The table below gives the elastic constant C13, c-axis Drude plasma energy and Poisson's ratio of 10 crystals of space group R3m, calculated with PBEsol in the unnamed code. The mean atomic mass listed here requires no calculation beyond averaging the atomic masses in the formula.

| crystal | mean atomic mass (u) | C13 (GPa) | c-axis Drude plasma energy (eV) | Poisson's ratio |
|---|---|---|---|---|
| TaGeC2 | 69.40 | 87.78 | 4.6 | 0.2974 |
| ZrNbC | 65.38 | 107.00 | 4.9 | 0.3830 |
| HfNbC | 94.47 | 111.10 | 5.1 | 0.3729 |
| NbSiC2 | 36.25 | 111.31 | 3.8 | 0.3275 |
| TiNbC | 50.93 | 115.42 | 4.8 | 0.4164 |
| HfTaC | 123.82 | 121.13 | 5.4 | 0.3694 |
| HfTiN2 | 63.59 | 141.54 | 4.5 | 0.3152 |
| NbWC | 96.25 | 191.45 | 5.6 | 0.3635 |
| TaNbMoC2 | 78.77 | 205.79 | 6.3 | 0.2784 |
| TaWC | 125.60 | 206.32 | 5.3 | 0.3503 |

The highest c-axis Drude plasma energy in the table belongs to TaNbMoC2 (6.3 eV). The lowest c-axis Drude plasma energy belongs to NbSiC2 (3.8 eV). On balance, a higher c-axis Drude plasma energy goes with a higher mean atomic mass in this set. TaNbMoC2 and TaWC illustrate an exception: the c-axis Drude plasma energy of TaNbMoC2 (6.3 eV) is higher than that of TaWC (5.3 eV), but the mean atomic mass of TaNbMoC2 (78.77 u) is lower than that of TaWC (125.60 u). In the series TiNbC 4.8 eV, ZrNbC 4.9 eV, HfNbC 5.1 eV, where one element is swapped for the next one down its group, every step brings a rise in the c-axis Drude plasma energy. Among the crystals that contain tantalum, 4 in all, the mean c-axis Drude plasma energy comes to 5.4 eV, whereas the other entries give a mean of 4.8 eV.